The following values of Poisson's ratio and minimum optical phonon frequency were computed for 11 crystals that contain tellurium. All calculations were performed with MACE-MPA-0 in MACE.

```
crystal,structure,Poisson's ratio,min. optical phonon at Γ (cm⁻¹)
W2TeO9,P-3m1,0.2431,72.56
MgSnTe2,P4/mmm,0.2665,39.73
Pb6Te5Se,P-3m1,0.2752,21.63
Be3CdTe3Se,Pmm2,0.2824,54.96
RbKTe3,Cmc2_1,0.3021,33.46
GaInTe2,P4/mmm,0.3098,25.92
Zn4TeSeS2,Pmm2,0.3128,44.09
Ga4Te2SeS,Pm,0.3200,51.55
Mg3CdTe3Se,Pmm2,0.3416,37.14
Hg3TeSeS,P3m1,0.3429,21.31
YCuTeO,P3m1,0.3673,66.29
```

The Poisson's ratio and the minimum optical phonon frequency appear to vary independently of each other in this set. Of the crystals listed, YCuTeO has the highest Poisson's ratio (0.3673), while W2TeO9 has the lowest Poisson's ratio (0.2431).